### Point defects in crystals that contain arsenic: maximum gap near the Fermi level and distance to the site's neighbours

The maximum gap near the Fermi level and distance to the site's neighbours shown here were obtained from r2SCAN calculations in VASP for 8 point defects in crystals that contain arsenic.

\begin{tabular}{lrrrr}
\hline
crystal & crystal structure & defect & max. gap near the Fermi level (eV) & mean distance to neighbours (Å) \\
\hline
Li2Mg2BiAs & P-4m2 & Cu-doped, cell of 24 atoms & 0.513 & 2.97 \\
MgGa2SnAs4 & I-42m & Ge-doped, cell of 32 atoms & 0.480 & 2.53 \\
As2Se3 & – & 12.5\% Si, sheet & 0.595 & 2.50 \\
AlGaInAs3 & P3m1 & 11.1\% Si & 0.561 & 2.44 \\
Al3BAs4 & R3m & Ga-doped, cell of 32 atoms & 0.628 & 2.42 \\
BAs & zinc blende & Cd-doped, cell of 54 atoms & 0.932 & 2.39 \\
B5As2P3 & Imm2 & 16.7\% S & 1.065 & 2.03 \\
Al2Ga2As3P & P-4m2 & C-doped, cell of 32 atoms & 1.366 & 2.01 \\
\hline
\end{tabular}

Crystals with a larger distance to the site's neighbours tended to have a smaller maximum gap near the Fermi level. This did not hold for Cu-doped Li2Mg2BiAs and Ge-doped MgGa2SnAs4. The distance to the site's neighbours of Cu-doped Li2Mg2BiAs was larger, 2.97 Å against 2.53 Å, yet its maximum gap near the Fermi level was larger, 0.513 eV against 0.480 eV. At the top end, the distance to the site's neighbours of Cu-doped Li2Mg2BiAs was 2.97 Å. At the bottom end was C-doped Al2Ga2As3P, with a distance to the site's neighbours of 2.01 Å.